Longitudinal speed of sound and volume per atom of crystals that contain oxygen

The table lists longitudinal speed of sound and volume per atom for 9 crystals that contain oxygen, calculated with PBE in CP2K. Volumes from PBE tend to come out slightly larger than measured ones, which makes the densities slightly too low.

| crystal | structure | longitudinal speed of sound (km/s) | volume per atom (Å³) |
|---|---|---|---|
| ZrHf3O8 | C222 | 5.7 | 14.1 |
| HfGeO3 | cubic perovskite | 6.1 | 13.6 |
| Si2GeO6 | C2 | 5.3 | 13.3 |
| SrTaO3 | cubic perovskite | 6.1 | 13.3 |
| SnO2 | Pbcn | 6.2 | 12.6 |
| AlAuO2 | R-3m | 5.4 | 11.3 |
| HfSiGeSnO8 | Cmm2 | 7.3 | 10.8 |
| NiO | rock salt | 6.5 | 9.5 |
| GaBO3 | R-3c | 8.1 | 9.0 |

The longitudinal speed of sound is highest for GaBO3 at 8.1 km/s and lowest for Si2GeO6 at 5.3 km/s. The longitudinal speed of sound and the volume per atom tend to move in opposite directions across the table. Counterexample: HfGeO3, longitudinal speed of sound 6.1 km/s, volume per atom 13.6 Å³, against AlAuO2, longitudinal speed of sound 5.4 km/s, volume per atom 11.3 Å³. The longitudinal speed of sound is higher for HfGeO3, the volume per atom larger. ZrHf3O8 and Si2GeO6 also go against the tendency. The longitudinal speed of sound of ZrHf3O8 is higher, 5.7 km/s compared with 5.3 km/s, while the volume per atom of ZrHf3O8 is larger, 14.1 Å³ compared with 13.3 Å³ for Si2GeO6.